# Band gaps of crystals that contain oxygen

The band gaps shown for these 8 crystals that contain oxygen are calculated values, obtained with r2SCAN+D3(BJ) in GPAW 26.7.0. No calculation is behind the mean atomic mass. The formula of each crystal determines it.

| crystal | band gap (eV) | mean atomic mass (u) |
|---|---|---|
| TeH2O3 (P1) | 3.93 | 29.6 |
| AgBiCl2O (Cmcm) | 1.64 | 80.7 |
| SnO2 (Fd-3m) | 2.63 | 50.2 |
| VClO (Pmmn) | 0.17 | 34.1 |
| As2O3 (Fdd2) | 3.86 | 39.6 |
| CdCuSn2O4 (P4mm) | 0.00 | 59.7 |
| P2O3 (Fd-3m) | 4.51 | 22.0 |
| InCuO (Cmme) | 0.00 | 64.8 |

Where the mean atomic mass is higher, the band gap is usually smaller. One pair that goes against it is AgBiCl2O and CdCuSn2O4. Although AgBiCl2O has the higher mean atomic mass, 80.7 u compared with 59.7 u, its band gap of 1.64 eV is larger than the 0.00 eV of CdCuSn2O4. Comparing SnO2 with VClO gives one more exception. The higher mean atomic mass belongs to SnO2, at 50.2 u against 34.1 u, but its band gap of 2.63 eV is still larger than the 0.17 eV of VClO.